Tabulated are calculated gap between filled and empty levels and defect formation energy (PBE, Quantum ESPRESSO 7.5) for 11 sulfur interstitials.

<table>
<tr><th>crystal</th><th>crystal structure</th><th>defect</th><th>gap between filled and empty levels (eV)</th><th>defect formation energy (eV)</th></tr>
<tr><td>Al4SiGeS10</td><td>Pmn2_1</td><td>S interstitial, cell of 33 atoms</td><td>1.19</td><td>0.60</td></tr>
<tr><td>Hg2SeS</td><td>P3m1</td><td>S interstitial, cell of 37 atoms</td><td>0.00</td><td>0.98</td></tr>
<tr><td>InPS4</td><td>I-4</td><td>S interstitial, cell of 31 atoms</td><td>1.95</td><td>1.01</td></tr>
<tr><td>Sn4SeS7</td><td>R3m</td><td>S interstitial, cell of 25 atoms</td><td>0.40</td><td>1.18</td></tr>
<tr><td>Mg2SeS</td><td>P-4m2</td><td>S interstitial, cell of 33 atoms</td><td>2.42</td><td>1.21</td></tr>
<tr><td>Pb2SeS</td><td>R-3m</td><td>S interstitial, cell of 29 atoms</td><td>0.19</td><td>1.28</td></tr>
<tr><td>Cd5Se2S3</td><td>R3m</td><td>S interstitial, cell of 31 atoms</td><td>0.47</td><td>1.36</td></tr>
<tr><td>KCrS2</td><td>R-3m</td><td>S interstitial, cell of 29 atoms</td><td>1.18</td><td>1.69</td></tr>
<tr><td>Au2S</td><td>Pn-3m</td><td>S interstitial, cell of 25 atoms</td><td>0.00</td><td>2.40</td></tr>
<tr><td>CdS</td><td>wurtzite</td><td>S interstitial, −1.6% biaxial strain in the (0001) plane, cell of 37 atoms</td><td>0.63</td><td>2.96</td></tr>
<tr><td>MnSO4</td><td>Cmcm</td><td>S interstitial, cell of 37 atoms</td><td>1.42</td><td>3.16</td></tr>
</table>

For the S interstitial in Al4SiGeS10 and the S interstitial in KCrS2, the gaps between filled and empty levels are close (1.19 eV, 1.18 eV), the defect formation energies distinctly apart (0.60 eV, 1.69 eV). The defect formation energy appears unrelated to the gap between filled and empty levels within this set.

The defects are neutral, and their energies refer to atoms exchanged with the pure elements.